Exercise: comparing formation energy and mean nearest-neighbour distance across crystals of space group P3m1

Here are 9 crystals of space group P3m1 together with their formation energy and mean nearest-neighbour distance. These values are calculated, not measured: the method is PET-OMat-S, and the program is UPET 0.3.1.

```
crystal     formation energy (eV/atom)  mean nearest-neighbour distance (Å)
ZrTaNb4N6                       -1.070                               2.2141
HfTi2Mo3N6                      -0.964                               2.1740
Al3Sb2P                         -0.234                               2.5468
MnFeCo                           0.070                               2.4248
Cs5Ag3                           0.078                               3.6539
Al3Ga5N8                        -0.867                               1.9301
Mg2ZnAs2                        -0.461                               2.6380
Ga3InAsP3                       -0.323                               2.4260
AlGa5P6                         -0.456                               2.3826
```

If we sort by formation energy, Cs5Ag3 comes out on top with 0.078 eV/atom and ZrTaNb4N6 ends up last with -1.070 eV/atom. There is a clear tendency here: where the mean nearest-neighbour distance is larger, the formation energy is usually higher too.

A departure from this is found for Mg2ZnAs2 and MnFeCo. Although the mean nearest-neighbour distance of Mg2ZnAs2 is larger (2.6380 Å versus 2.4248 Å), its formation energy is lower (-0.461 eV/atom versus 0.070 eV/atom). ZrTaNb4N6 and Al3Ga5N8 also go against the tendency. The mean nearest-neighbour distance of ZrTaNb4N6 is larger (2.2141 Å versus 1.9301 Å), and still the formation energy of ZrTaNb4N6, at -1.070 eV/atom, is lower than that of Al3Ga5N8, at -0.867 eV/atom. The 3 crystals that contain nitrogen have a mean formation energy of -0.967 eV/atom. For the others, the mean is -0.221 eV/atom.